# Crystals of space group P6/mmm: elastic constant C11 and bulk modulus

This table covers 10 crystals of space group P6/mmm. It shows elastic constant C11 and bulk modulus. Each value is a MACE-MPA-0 result from MACE 0.3.16.

| crystal | C11 (GPa) | bulk modulus (GPa) |
|---|---|---|
| Cs2Cd3SeN2 | 61 | 27.64 |
| BaGe5 | 78 | 47.33 |
| LaAg3Si2 | 96 | 83.35 |
| LaAl3Ag2 | 128 | 84.03 |
| YMn6Si2Ge2Sn2 | 199 | 115.89 |
| EuYAl6Ru4 | 163 | 117.22 |
| LaDyRu6B4 | 264 | 182.12 |
| ZrNi6Si6 | 294 | 182.38 |
| NbCo6Si6 | 360 | 208.51 |
| ScRe6Ge6 | 299 | 210.19 |

Elastic constant C11 and bulk modulus tend to move together. Where the elastic constant C11 is higher, the bulk modulus is mostly higher. Take YMn6Si2Ge2Sn2 and EuYAl6Ru4. YMn6Si2Ge2Sn2 has the higher elastic constant C11, 199 GPa against 163 GPa. But its bulk modulus is lower, 115.89 GPa against 117.22 GPa. Of all the crystals here, ScRe6Ge6 has the highest bulk modulus. Its value is 210.19 GPa. The lowest bulk modulus is that of Cs2Cd3SeN2, 27.64 GPa.